# Minimum direct gap, mean nearest-neighbour distance and density calculated for crystals that contain aluminium

For 18 crystals that contain aluminium, the minimum direct gap, mean nearest-neighbour distance and density were calculated with SCAN using VASP 6.6.1 and are given below.

```
crystal    structure  minimum direct gap (eV)  mean nearest-neighbour distance (Å)  density (g/cm³)
La2ScAlO6        R-3                      5.0                                2.027             6.16
AlIn2N3        I-4m2                      0.8                                2.036             6.07
GaAlN2        P4/mmm                      2.8                                2.062             5.87
ScAl2InN4       P2/m                      2.3                                2.109             5.55
SrZrAl2O6     P4/mmm                      2.7                                1.977             5.48
AlIn2As3       I-4m2                      0.7                                2.550             5.08
GaAlN2          P3m1                      3.3                                1.904             4.76
Al3InN4           Cm                      2.7                                1.914             4.52
GaAlAs2         P3m1                      1.0                                2.452             4.49
AlBAs2           R3m                      0.9                                2.180             4.29
AlInAsP       Pmn2_1                      1.7                                2.426             4.28
ScAlN2          R-3m                      3.0                                2.113             4.23
AlInP2           R3m                      2.1                                2.406             3.71
Al2GaAsP2      I-4m2                      2.0                                2.382             3.42
AlBN2          P-4m2                      3.6                                1.693             3.40
ScAlN2         P-4m2                      3.3                                1.966             3.36
AlBN2           P3m1                      5.7                                1.638             3.34
Al2AsP        Pmn2_1                      2.0                                2.388             3.08
```

Crystals with a larger mean nearest-neighbour distance mostly have a smaller minimum direct gap. AlInP2 does not follow this tendency: its mean nearest-neighbour distance is larger than that of AlIn2N3 (2.406 Å compared with 2.036 Å), yet its minimum direct gap is larger (2.1 eV compared with 0.8 eV). Among these crystals, the minimum direct gap is largest for AlBN2 (P3m1), at 5.7 eV, and smallest for AlIn2As3, at 0.7 eV. The mean nearest-neighbour distance hardly distinguishes La2ScAlO6 from AlIn2N3, at 2.027 Å and 2.036 Å. The minimum direct gap, at 5.0 eV and 0.8 eV, does.